# Computed values for crystals that contain lead: band gap and refractive index at 589 nm

Listed here are 6 crystals that contain lead with their band gap and refractive index at 589 nm, all calculated with HSE06 using VASP.

```
crystal    structure  band gap (eV)  refractive index at 589 nm
PbTe       NiAs type          0.420                        6.01
MgPb2SeS2     I4/mmm          1.613                        3.76
Ti2SnPbO6       I4mm          2.397                        2.33
Ba3PbO4         Amm2          2.726                        2.15
SiPb6O8        F-43m          3.199                        2.14
PbTiO3          P4mm          3.204                        2.29
```

There is a general tendency for a larger band gap to be accompanied by a lower refractive index at 589 nm. The tendency does not hold for PbTiO3 and Ba3PbO4. Here the crystal with the larger band gap, PbTiO3 (3.204 eV against 2.726 eV), has the higher refractive index at 589 nm (2.29 against 2.15).